## Surface energy and mean nearest-neighbour distance: values for films with (010) faces that contain phosphorus

Listed here are 16 films with (010) faces that contain phosphorus with their surface energy and mean nearest-neighbour distance. The values were calculated with PET-MAD-S 1.6, using UPET.

| crystal | crystal structure | film | surface energy (J/m²) | mean nearest-neighbour distance (Å) |
|---|---|---|---|---|
| AlGaInP3(010) | Imm2 | 8.0 Å | 0.8 | 2.379 |
| HfMoP2(010) | Imm2 | 5.1 Å | 2.5 | 2.447 |
| OsP2(010) | Pnnm | 11.8 Å | 2.2 | 2.262 |
| Al3AsP2(010) | Imm2 | 11.8 Å | 1.0 | 2.360 |
| MoP2(010) | Cmc2_1 | 22.5 Å | 1.4 | 2.270 |
| AlGa2AsP2(010) | Cm | 3.9 Å | 0.7 | 2.314 |
| AlGa2InP4(010) | Cm | 3.9 Å | 0.6 | 2.317 |
| B4PN3(010) | Cm | 4.1 Å | 1.0 | 1.546 |
| Ga2InP3(010) | Imm2 | 17.7 Å | 0.8 | 2.376 |
| Al5As4P(010) | Cm | 8.0 Å | 0.9 | 2.396 |
| CdP2(010) | Pna2_1 | 5.5 Å | 0.8 | 2.322 |
| TaNb5P6(010) | Imm2 | 15.1 Å | 2.7 | 2.498 |
| Pd3P(010) | Pnma | 3.7 Å | 1.5 | 2.315 |
| AlGa2P2N(010) | Cm | 7.3 Å | 0.9 | 2.032 |
| Ga2InAsP2(010) | Imm2 | 4.0 Å | 0.6 | 2.342 |
| In3SbAsP(010) | Cm | 6.5 Å | 0.6 | 2.608 |

At one end of the range stands In3SbAsP(010), with a mean nearest-neighbour distance of 2.608 Å. At the other stands B4PN3(010), with 1.546 Å. The values give no sign of a systematic link between the surface energy and the mean nearest-neighbour distance.